The table below lists the density, formation energy and volume per atom of 9 crystals of space group P2/m, calculated at the PBEsol level with VASP 6.6.1. Mean atomic masses are taken from the formulae rather than from the calculations.

\begin{tabular}{lrrrr}
\hline
crystal & density (g/cm³) & formation energy (eV/atom) & volume per atom (Å³) & mean atomic mass (u) \\
\hline
MnNi2Pt3 & 15.95 & -0.1664 & 13.1 & 126.3 \\
In2Ag9Bi & 10.60 & -0.0154 & 18.4 & 117.5 \\
NbWMo2 & 12.24 & -0.0734 & 15.9 & 117.2 \\
Bi2P2Te2S & 7.24 & 0.1000 & 25.1 & 109.6 \\
NaLaMg4Sb4 & 4.34 & -0.6135 & 28.5 & 74.6 \\
GaCd2AgO4 & 7.87 & -1.0145 & 12.3 & 58.3 \\
Fe3Co3Ni2 & 8.96 & 0.0166 & 10.7 & 57.7 \\
GaIn3Cu4O8 & 6.37 & -1.2192 & 13.0 & 49.8 \\
CrCoB8 & 4.59 & -0.2338 & 7.1 & 19.7 \\
\hline
\end{tabular}

The density ranges from 4.34 g/cm³ for NaLaMg4Sb4 to 15.95 g/cm³ for MnNi2Pt3. On the whole, crystals with a higher density also have a higher mean atomic mass. This does not hold for every pair. Fe3Co3Ni2 has the higher density (8.96 g/cm³ against 7.24 g/cm³ for Bi2P2Te2S), yet its mean atomic mass is lower: 57.7 u against 109.6 u. Volume per atom accounts for the difference. At 25.1 Å³, the atoms of Bi2P2Te2S take up more room than those of Fe3Co3Ni2 at 10.7 Å³, so Bi2P2Te2S is less dense even with its heavier atoms.